Table of mean nearest-neighbour distance, formation energy and band gap for crystals that contain iodine

Each row of the table is one of 9 crystals that contain iodine. The columns give mean nearest-neighbour distance, formation energy and band gap, calculated with rev-vdW-DF2 and the program VASP 6.6.1.

| crystal | mean nearest-neighbour distance (Å) | formation energy (eV/atom) | band gap (eV) |
|---|---|---|---|
| P4IN (P3m1) | 2.30 | 0.2681 | 0.0 |
| GeBi2P2I2 (R-3m) | 2.93 | -0.2249 | 0.2 |
| TaInPI (P3m1) | 2.62 | -0.2851 | 0.0 |
| FeCuI4 (P2/m) | 2.74 | -0.3907 | 0.0 |
| Ag2ICl (Amm2) | 2.89 | -0.4024 | 0.0 |
| CdSnI4 (C2/m) | 3.06 | -0.8355 | 1.5 |
| CdSnI2Br2 (C2/m) | 2.92 | -0.9285 | 1.7 |
| TiMnI6 (R3) | 2.77 | -0.9339 | 0.3 |
| PbIBr (P3m1) | 3.13 | -1.0380 | 2.3 |

For GeBi2P2I2 and CdSnI2Br2, the mean nearest-neighbour distance is almost the same, at 2.93 Å and 2.92 Å. The band gap is clearly different. It is 0.2 eV for GeBi2P2I2 and 1.7 eV for CdSnI2Br2. A tendency appears when we sort by the mean nearest-neighbour distance. As the mean nearest-neighbour distance becomes larger, the band gap mostly becomes larger. GeBi2P2I2 and CdSnI2Br2 run against this tendency. Although GeBi2P2I2 has the larger mean nearest-neighbour distance (2.93 Å, compared with 2.92 Å for CdSnI2Br2), its band gap of 0.2 eV is smaller than the 1.7 eV of CdSnI2Br2. Consider only the 3 crystals that contain phosphorus. Their mean band gap comes to 0.1 eV. The remaining crystals give a mean of 1.0 eV.